The following values of the change in volume per atom, gap between filled and empty levels and distance to the site's neighbours refer to 10 manganese-doped crystals and were obtained from PBEsol calculations performed with the unnamed code.

| crystal | crystal structure | defect | change in volume (%) | gap between filled and empty levels (eV) | mean distance to neighbours (Å) |
|---|---|---|---|---|---|
| ZnTe | zinc blende | Mn-doped, cell of 32 atoms | 0.4 | 1.115 | 2.66 |
| InGaZnO4 | R3m | Mn-doped, cell of 28 atoms | 0.7 | 0.000 | 2.03 |
| PbTiO3 | P4mm | Mn-doped, cell of 40 atoms | −2.7 | 1.297 | 1.88 |
| ThTi2O6 | C2/c | Mn-doped, cell of 36 atoms | −0.7 | 2.049 | 1.89 |
| AlFeO3 | R32 | Mn-doped, cell of 40 atoms | −0.3 | 0.000 | 1.93 |
| ZrO2 | P2_1/c | Mn-doped, cell of 24 atoms | −2.0 | 1.759 | 2.09 |
| SrTiO3 | I4/mcm | Mn-doped, cell of 40 atoms | −1.1 | 1.478 | 1.90 |
| AlN | zinc blende | Mn-doped, cell of 54 atoms | 0.3 | 0.000 | 1.95 |
| ScVO4 | I4_1/a | Mn-doped, cell of 24 atoms | −0.4 | 0.989 | 1.70 |
| Cu2O | Pn-3m | Mn-doped, cell of 24 atoms | 0.9 | 0.000 | 1.87 |

Separating the 3 crystals that contain titanium from the others gives mean gap between filled and empty levels values of 1.608 eV and 0.552 eV respectively. The gap between filled and empty levels and the change in volume per atom tend to move in opposite directions: where the gap between filled and empty levels is larger, the change in volume per atom is mostly smaller. Mn-doped ThTi2O6 and Mn-doped PbTiO3 illustrate that the relation is not strict: Mn-doped ThTi2O6 has the larger gap between filled and empty levels of the two (2.049 eV against 1.297 eV), yet the larger change in volume per atom (−0.7 % against −2.7 %).